# Films with (111) faces: surface energy and work function

This table gives the surface energy and work function of 18 films with (111) faces. The figures were calculated, using PBE within Quantum ESPRESSO.

```
crystal     crystal structure    film  surface energy (J/m²)  work function (eV)
LaPb3(111)         Cu3Au type  11.5 Å                   0.47                3.50
Nb(111)                   bcc   4.8 Å                   2.38                3.68
LaBi3(111)         Cu3Au type   5.8 Å                   0.44                3.79
Ta(111)                   bcc   9.6 Å                   2.74                3.86
YIn3(111)          Cu3Au type  10.7 Å                   0.67                3.94
Sn(111)                   fcc   5.6 Å                   0.21                3.97
Ti3Ag(111)         Cu3Au type   7.1 Å                   1.69                4.19
W(111)                    bcc  15.6 Å                   3.54                4.20
Ag2Ru(111)       antifluorite   3.6 Å                   0.77                4.45
Pd3Sn(111)         Cu3Au type   9.3 Å                   1.15                4.73
GaFe3(111)         Cu3Au type   4.2 Å                   1.79                4.76
Cu(111)                   fcc  10.5 Å                   1.33                4.83
Au(111)                   bcc  12.4 Å                   0.86                4.90
Ir2P(111)        antifluorite  12.9 Å                   1.86                4.96
Ni3Pd(111)         Cu3Au type   8.4 Å                   1.69                5.02
MnPt3(111)         Cu3Au type   4.5 Å                   1.65                5.18
PdPt3(111)         Cu3Au type   6.9 Å                   1.55                5.59
Pt(111)                   fcc  20.6 Å                   1.56                5.67
```

We find no clear pattern linking the work function to the surface energy in this set. Of the crystals listed, W(111) has the highest surface energy (3.54 J/m²) and Sn(111) the lowest (0.21 J/m²).